## Crystals of space group Pmm2 that contain oxygen: calculated formation energy and band gap

For 18 crystals of space group Pmm2 that contain oxygen I computed the formation energy and band gap with PBE. The calculations were carried out in GPAW, and the table summarizes the results. The mean atomic mass is given for reference and comes from the chemical formula, not from any calculation.

| crystal | formation energy (eV/atom) | band gap (eV) | mean atomic mass (u) |
|---|---|---|---|
| LaCoTeO2 | -1.6063 | 0.00 | 71.49 |
| KHf2BiO6 | -2.6244 | 3.22 | 70.11 |
| ZrNb2Pb3O9 | -2.1401 | 0.00 | 69.51 |
| HfWO5 | -2.5462 | 0.20 | 63.19 |
| BaCaHf2O6 | -3.2606 | 3.54 | 63.04 |
| Hf3GeO8 | -2.8582 | 1.95 | 61.34 |
| ScTaSn2O6 | -2.2856 | 1.63 | 55.93 |
| WSnO5 | -1.7201 | 0.80 | 54.65 |
| Sr2ZrHfO6 | -3.2774 | 3.52 | 54.09 |
| W3MoO12 | -2.0950 | 0.34 | 52.47 |
| ScCuSeO | -1.5654 | 0.20 | 50.87 |
| KInSO | -1.1085 | 0.19 | 50.49 |
| BaSrTiSnO6 | -2.6299 | 2.54 | 48.75 |
| VWO5 | -2.1587 | 0.00 | 44.97 |
| TiWO5 | -2.4093 | 0.26 | 44.53 |
| KYSO | -2.0910 | 1.65 | 44.02 |
| Zn6B2C3O3 | -0.0615 | 0.00 | 35.57 |
| Cu6B2C3O3 | 0.1711 | 0.00 | 34.78 |

Crystals with a larger band gap tend to have a lower formation energy, although the trend is not strict. I find a departure from this tendency in KYSO and HfWO5. The band gap is 1.65 eV for KYSO and 0.20 eV for HfWO5, so it is larger for KYSO, yet the formation energy of KYSO, -2.0910 eV/atom, is higher than the -2.5462 eV/atom of HfWO5. Splitting the table, the 5 crystals that contain hafnium average 2.49 eV in band gap, while the others average 0.59 eV.

Calculations of this kind do not show whether all of these crystals can be made, and some of them exist only on paper.